# Table of effective electron mass and mean nearest-neighbour distance for sheets that contain gallium

Using VASP with PBE+D3(BJ), we computed effective electron mass and mean nearest-neighbour distance for 9 sheets that contain gallium. The values follow.

\begin{tabular}{lrrr}
\hline
crystal & form & electron mass (mₑ) & mean nearest-neighbour distance (Å) \\
\hline
GaSe & single layer & 0.157 & 2.463 \\
GaTlTeSe & single layer & 0.138 & 2.660 \\
Ga2SeS & 2 layers & 0.182 & 2.409 \\
GaB3AsN3 & single layer & 0.631 & 1.568 \\
GaInSe2 & 3 layers & 0.142 & 2.572 \\
ZnGa2S4 & single layer & 0.201 & 2.283 \\
GaInS2 & single layer & 0.222 & 2.444 \\
GaInSeS & 2 layers & 0.183 & 2.509 \\
GaIn5Te2Se4 & single layer & 0.172 & 2.665 \\
\hline
\end{tabular}

A larger mean nearest-neighbour distance mostly goes with a smaller effective electron mass. Compared with GaInSe2, GaIn5Te2Se4 has a larger mean nearest-neighbour distance (2.665 Å, 2.572 Å) and still a larger effective electron mass (0.172 mₑ, 0.142 mₑ). The mean nearest-neighbour distance spans from 1.568 Å for GaB3AsN3 to 2.665 Å for GaIn5Te2Se4.